Table of shear modulus, transverse speed of sound and density, crystals that contain mercury

Calculated values (PBEsol, VASP) of the shear modulus, transverse speed of sound and density are tabulated for 10 crystals that contain mercury. The column of mean atomic mass was obtained from the formula alone.

<table>
<tr><th>crystal</th><th>structure</th><th>shear modulus (GPa)</th><th>transverse speed of sound (km/s)</th><th>mean atomic mass (u)</th><th>density (g/cm³)</th></tr>
<tr><td>MgHg2Te2S</td><td>P3m1</td><td>12.98</td><td>1.423</td><td>118.8</td><td>6.41</td></tr>
<tr><td>Cd2HgS3</td><td>Imm2</td><td>16.94</td><td>1.714</td><td>86.9</td><td>5.77</td></tr>
<tr><td>ZnHg2Se3</td><td>P3m1</td><td>16.99</td><td>1.527</td><td>117.2</td><td>7.28</td></tr>
<tr><td>Cd2HgS3</td><td>P3m1</td><td>17.04</td><td>1.720</td><td>86.9</td><td>5.76</td></tr>
<tr><td>ZnCd2HgS4</td><td>Amm2</td><td>19.64</td><td>1.895</td><td>77.4</td><td>5.47</td></tr>
<tr><td>Zn3HgTe2Se2</td><td>P3m1</td><td>19.85</td><td>1.776</td><td>101.2</td><td>6.29</td></tr>
<tr><td>Ag3Hg</td><td>Cu3Au type</td><td>28.01</td><td>1.506</td><td>131.1</td><td>12.35</td></tr>
<tr><td>CdHgS2</td><td>P4/mmm</td><td>28.68</td><td>1.918</td><td>94.3</td><td>7.79</td></tr>
<tr><td>Y2ZnHg</td><td>Heusler</td><td>31.35</td><td>1.995</td><td>110.9</td><td>7.87</td></tr>
<tr><td>Be2HgS3</td><td>P3m1</td><td>38.25</td><td>2.766</td><td>52.5</td><td>5.00</td></tr>
</table>

Where the shear modulus is higher, the transverse speed of sound is mostly higher too. An exception is Ag3Hg: its shear modulus is higher than that of Cd2HgS3 (P3m1) (28.01 GPa against 17.04 GPa), yet its transverse speed of sound is lower (1.506 km/s against 1.720 km/s). Shear modulus: maximum for Be2HgS3 (38.25 GPa), minimum for MgHg2Te2S (12.98 GPa).